Listing of volume per atom and density for crystals of space group Amm2

We calculate volume per atom and density for 16 crystals of space group Amm2 with PET-OMat-S+D3(BJ), using UPET 0.3.1, and list them below. Mean atomic masses come from the chemical formulas, not from the calculations.

\begin{tabular}{lrrr}
\hline
crystal & volume per atom (Å³) & mean atomic mass (u) & density (g/cm³) \\
\hline
ZnCd3Te3S & 30.5 & 102.2 & 5.564 \\
Ga2In6SbAs7 & 27.9 & 92.2 & 5.493 \\
Cd4TeSeS2 & 28.3 & 90.0 & 5.284 \\
ZnCd3TeSe2S & 27.6 & 90.0 & 5.411 \\
Mg2CdHgSeS3 & 24.7 & 67.1 & 4.515 \\
Ga3AlAs4 & 22.9 & 67.0 & 4.856 \\
InBAsN & 19.6 & 53.6 & 4.555 \\
Al4As3P & 22.1 & 45.5 & 3.414 \\
AlB5As6 & 19.7 & 44.2 & 3.727 \\
KScSn2O6 & 13.5 & 41.7 & 5.121 \\
BaSrTi2O6 & 12.5 & 41.7 & 5.514 \\
MgZn3O4 & 12.6 & 35.6 & 4.677 \\
Al4P3N & 17.4 & 26.9 & 2.569 \\
LiYS2O8 & 11.8 & 24.0 & 3.375 \\
ScAl3N4 & 11.8 & 22.7 & 3.206 \\
Al3B3P2N4 & 13.2 & 19.3 & 2.420 \\
\hline
\end{tabular}

Of all entries, ZnCd3Te3S has the highest density, 5.564 g/cm³, and Al3B3P2N4 the lowest, 2.420 g/cm³. Sorting by density roughly sorts by mean atomic mass too: the higher the density, the higher the mean atomic mass, on the whole.

Not every pair follows the rule. The density of BaSrTi2O6 is higher than that of Mg2CdHgSeS3, 5.514 g/cm³ against 4.515 g/cm³, yet its mean atomic mass, 41.7 u, is lower than that of Mg2CdHgSeS3, 67.1 u. Although its atoms are heavier, Mg2CdHgSeS3 is the less dense crystal. The reason is space: the volume per atom of Mg2CdHgSeS3 is 24.7 Å³, while that of BaSrTi2O6 is 12.5 Å³. Since density equals mean atomic mass divided by volume per atom, this outweighs the heavier atoms. The 3 crystals that contain phosphorus have a mean density of 2.801 g/cm³, the rest 4.715 g/cm³.